This table brings together 9 crystals of space group Aea2 and reports their lattice parameter a, maximum atomic spin moment, formation energy and band gap on the k-point mesh, which we compute with PBE+U in VASP. A gap below 0.1 eV counts as zero.

| crystal | a (Å) | max. spin moment of an atom (μB) | formation energy (eV/atom) | gap on the k-point mesh (eV) |
|---|---|---|---|---|
| Li4FeAgO4 | 4.919 | 4.19 | −1.715 | 2.07 |
| Cr2SnO6 | 4.859 | 2.33 | −1.877 | 0.53 |
| SrV2Sb2O9 | 5.878 | 0.00 | −2.309 | 2.07 |
| SrTa2Cr2O9 | 5.563 | 2.99 | −2.939 | 1.60 |
| Cr2MoO6 | 5.392 | 2.96 | −2.073 | 1.34 |
| EuTa2Bi2O9 | 5.591 | 6.71 | −2.834 | 0.44 |
| BaSrCoF6 | 5.950 | 2.78 | −3.559 | 3.32 |
| CaNb2Cr2O9 | 5.484 | 2.98 | −2.771 | 1.35 |
| Li4NiCuO4 | 4.761 | 1.92 | −1.565 | 0.32 |

Crystals with a higher formation energy tend to have a smaller lattice parameter a. One exception involves SrV2Sb2O9 and SrTa2Cr2O9. Although SrV2Sb2O9 has the higher formation energy, with −2.309 eV/atom against −2.939 eV/atom, its lattice parameter a of 5.878 Å is larger than that of SrTa2Cr2O9, 5.563 Å. Of the crystals in the table, 3 contain strontium. Their mean lattice parameter a is 5.797 Å, against 5.168 Å for the remainder. Of all entries, BaSrCoF6 shows the largest lattice parameter a (5.950 Å), while Li4NiCuO4 shows the smallest (4.761 Å).